For 17 crystals of space group P6/mmm that contain tellurium, the density and volume per atom were calculated in VASP with PBE, and the table collects the results. The mean atomic mass was not a calculated result but followed from the formula.

\begin{tabular}{lrrr}
\hline
crystal & mean atomic mass (u) & density (g/cm³) & volume per atom (Å³) \\
\hline
K3Te2 & 74.50 & 1.872 & 66.1 \\
Cs4ErTe & 137.75 & 4.225 & 54.1 \\
Bi2Te & 181.85 & 5.684 & 53.1 \\
ScSbTe3 & 109.90 & 4.583 & 39.8 \\
K3TbTe2 & 88.57 & 3.970 & 37.0 \\
Sc3Te2 & 78.01 & 3.699 & 35.0 \\
Mg3CdTe2 & 73.42 & 3.864 & 31.6 \\
Sn2Te & 121.67 & 6.655 & 30.4 \\
Mg2Te3O & 74.57 & 4.348 & 28.5 \\
Mn2Te3S & 87.46 & 5.183 & 28.0 \\
NbSnTe4 & 120.34 & 7.434 & 26.9 \\
TiTe2 & 101.02 & 6.641 & 25.3 \\
CdTeSe4 & 92.65 & 6.363 & 24.2 \\
Te3O2 & 82.96 & 5.810 & 23.7 \\
Mo2Te & 106.50 & 8.642 & 20.5 \\
Au2TeS3 & 102.95 & 8.955 & 19.1 \\
Cd3TeO2 & 82.80 & 7.457 & 18.4 \\
\hline
\end{tabular}

K3Te2 had the largest volume per atom, 66.1 Å³, and Cd3TeO2 the smallest, 18.4 Å³. Crystals with a higher density mostly had a smaller volume per atom. Bi2Te and Mg3CdTe2 went against this. Bi2Te had the higher density, 5.684 g/cm³ against 3.864 g/cm³, but its volume per atom, 53.1 Å³, was larger than the 31.6 Å³ of Mg3CdTe2. The higher density of Bi2Te came from its heavier atoms: the mean atomic mass was 181.85 u, compared with 73.42 u for Mg3CdTe2. This outweighed its larger volume per atom. A further exception appeared when Cs4ErTe was compared with Sc3Te2. Despite the higher density of Cs4ErTe (4.225 g/cm³, against 3.699 g/cm³ for Sc3Te2), the volume per atom of Cs4ErTe came out larger: 54.1 Å³ for Cs4ErTe and 35.0 Å³ for Sc3Te2. The mean atomic mass was 137.75 u for Cs4ErTe and 78.01 u for Sc3Te2. That difference explained why Cs4ErTe was the denser one even though its volume per atom was larger.